## Crystals of four elements compared by formation energy and minimum optical phonon frequency

Here we turn to 16 crystals of four elements. Their formation energy and minimum optical phonon frequency, as calculated with r2SCAN in the unnamed code, are listed in the table that follows.

<table>
<tr><th>crystal</th><th>structure</th><th>formation energy (eV/atom)</th><th>min. optical phonon at Γ (cm⁻¹)</th></tr>
<tr><td>In2Cu2Te3S</td><td>C2</td><td>-0.418</td><td>55.56</td></tr>
<tr><td>Sr4GeSnO8</td><td>C2/m</td><td>-2.656</td><td>70.44</td></tr>
<tr><td>Cd3Br2Cl2F2</td><td>Fmmm</td><td>-1.520</td><td>-26.64</td></tr>
<tr><td>GaInAsN</td><td>Pmc2_1</td><td>-0.264</td><td>68.21</td></tr>
<tr><td>AlInBiAs</td><td>Pm</td><td>-0.211</td><td>32.63</td></tr>
<tr><td>Al6SbAs3P2</td><td>P3m1</td><td>-0.564</td><td>43.93</td></tr>
<tr><td>Na2Al2SeS3</td><td>C2</td><td>-1.387</td><td>84.50</td></tr>
<tr><td>Na2TaNbO6</td><td>P4/mmm</td><td>-2.791</td><td>-163.04</td></tr>
<tr><td>GaAuPdSb</td><td>P3m1</td><td>-0.288</td><td>61.28</td></tr>
<tr><td>SrTi2PbO6</td><td>P4mm</td><td>-2.992</td><td>-71.64</td></tr>
<tr><td>Ta2NbCN2</td><td>P-6m2</td><td>-1.018</td><td>118.76</td></tr>
<tr><td>ZrSn2Pb3O9</td><td>Pmm2</td><td>-1.946</td><td>-71.40</td></tr>
<tr><td>Zn2CdTe2S</td><td>Cm</td><td>-0.644</td><td>44.92</td></tr>
<tr><td>ZnCd5Se3S3</td><td>P3m1</td><td>-0.799</td><td>23.19</td></tr>
<tr><td>Ba2ZrTiO6</td><td>Fm-3m</td><td>-3.505</td><td>120.34</td></tr>
<tr><td>Si3Ge6SnPb2</td><td>P31m</td><td>0.215</td><td>45.51</td></tr>
</table>

In the table, Si3Ge6SnPb2 has the highest formation energy and Ba2ZrTiO6 the lowest, with values of 0.215 eV/atom and -3.505 eV/atom respectively. For these crystals, knowing the minimum optical phonon frequency tells us little about the formation energy, since the two are not clearly related here.

A negative phonon frequency in this table is the conventional way of writing an imaginary one, so its presence indicates that the structure, as given, is not stable. Calculations of this type leave open whether all the crystals listed can be made, and some of them have so far existed only on paper.